Below are the calculated minimum optical phonon frequency, minimum direct gap and formation energy of 10 crystals of three elements. All values were obtained with r2SCAN in the unnamed plane-wave code.

```
crystal           min. optical phonon at Γ (cm⁻¹)  minimum direct gap (eV)  formation energy (eV/atom)
TiSiO4 (Cmmm)                                 122                     1.49                       −3.04
NbBiO4 (P2/c)                                  57                     2.55                       −2.29
SrSb2O6 (P-31m)                               127                     4.02                       −2.08
Na3BiO4 (I-42m)                               137                     2.06                       −1.39
ZnBeS2 (I-42d)                                117                     3.56                       −1.11
TlPbI3 (Cmcm)                                  12                     2.53                       −0.91
GaInS3 (R3c)                                   63                     0.99                       −0.69
HfGe2N4 (R3m)                                  93                     1.43                       −0.49
Al5Sb2As3 (Imm2)                               63                     1.06                       −0.46
Al2BiAs (P-4m2)                                70                     0.56                       −0.25
```

The highest formation energy in the table belongs to Al2BiAs, at −0.25 eV/atom. The lowest formation energy belongs to TiSiO4, at −3.04 eV/atom. In most cases, a higher formation energy goes with a smaller minimum direct gap. The tendency does not hold for ZnBeS2 and TiSiO4. Although ZnBeS2 has the higher formation energy, −1.11 eV/atom compared with −3.04 eV/atom, its minimum direct gap of 3.56 eV is larger than the 1.49 eV of TiSiO4. The 4 crystals that contain oxygen have a mean formation energy of −2.20 eV/atom, the others one of −0.65 eV/atom.